Crystals of two elements: mean nearest-neighbour distance and Fermi velocity

This table holds mean nearest-neighbour distance and Fermi velocity for 12 crystals of two elements. The values come from PBE calculations run in GPAW. The column for mean atomic mass is taken from the formula, not from the calculations.

| crystal | mean atomic mass (u) | mean nearest-neighbour distance (Å) | mean Fermi velocity (×10⁵ m/s) |
|---|---|---|---|
| FeS (zinc blende) | 44.0 | 2.1525 | 4.3 |
| Fe2Ni (I4/mmm) | 56.8 | 2.4975 | 3.6 |
| AlCo3 (Cu3Au type) | 50.9 | 2.5337 | 1.6 |
| CoRu (CsCl type) | 80.0 | 2.5359 | 3.2 |
| MnMo (CsCl type) | 75.4 | 2.5878 | 3.3 |
| NbAl2 (I4/mmm) | 49.0 | 2.7537 | 4.2 |
| NbW (Cmmm) | 138.4 | 2.7970 | 7.1 |
| TiTa (P4/mmm) | 114.4 | 2.7991 | 3.4 |
| LiHg (CsCl type) | 103.8 | 2.8918 | 11.7 |
| ZrPt (CsCl type) | 143.2 | 2.9022 | 5.5 |
| LiIn (CsCl type) | 60.9 | 2.9358 | 12.2 |
| NbCd3 (Cu3Au type) | 107.5 | 3.0390 | 4.6 |

For the mean nearest-neighbour distance, the two ends of the table are FeS at 2.1525 Å and NbCd3 at 3.0390 Å. The mean nearest-neighbour distance and the mean atomic mass tend to rise together: a larger mean nearest-neighbour distance usually comes with a higher mean atomic mass. An exception appears with LiIn (mean nearest-neighbour distance 2.9358 Å, mean atomic mass 60.9 u) and NbW (mean nearest-neighbour distance 2.7970 Å, mean atomic mass 138.4 u): the crystal with the larger mean nearest-neighbour distance, LiIn, has the lower mean atomic mass. A close match in mean nearest-neighbour distance does not mean a close mean atomic mass: ZrPt (2.9022 Å, 143.2 u) and LiIn (2.9358 Å, 60.9 u) show this.